For 11 crystals that contain bismuth we calculated the Young's modulus, elastic constant C11, effective electron mass and bulk modulus with LDA in CP2K, and the table collects the results.

| crystal | structure | Young's modulus (GPa) | C11 (GPa) | electron mass (mₑ) | bulk modulus (GPa) |
|---|---|---|---|---|---|
| Al3BiO6 | R3 | 258.43 | 369 | 0.6 | 190.6 |
| Ga2InBiO6 | P-3m1 | 172.99 | 241 | 0.2 | 181.0 |
| TiCoBi | half-Heusler | 156.96 | 263 | 2.1 | 147.9 |
| Cd2BiSbO6 | R3 | 106.51 | 228 | 1.0 | 124.0 |
| Bi2SeO2 | I4/mmm | 93.37 | 170 | 0.1 | 91.5 |
| BiClO | P4/nmm | 91.07 | 146 | 0.4 | 74.4 |
| ScGeBiTe4 | R3m | 67.35 | 85 | 0.4 | 43.6 |
| Bi2TeSeS | R3m | 66.41 | 97 | 0.1 | 44.0 |
| Bi2O3 | Fd-3m | 57.54 | 73 | 0.5 | 53.6 |
| Ca2BiCl | P3m1 | 27.27 | 51 | 0.2 | 31.8 |
| YBiI6 | R3 | 19.15 | 26 | 1.9 | 12.9 |

If you look for a relation between the elastic constant C11 and the effective electron mass here, you won't find a clear one.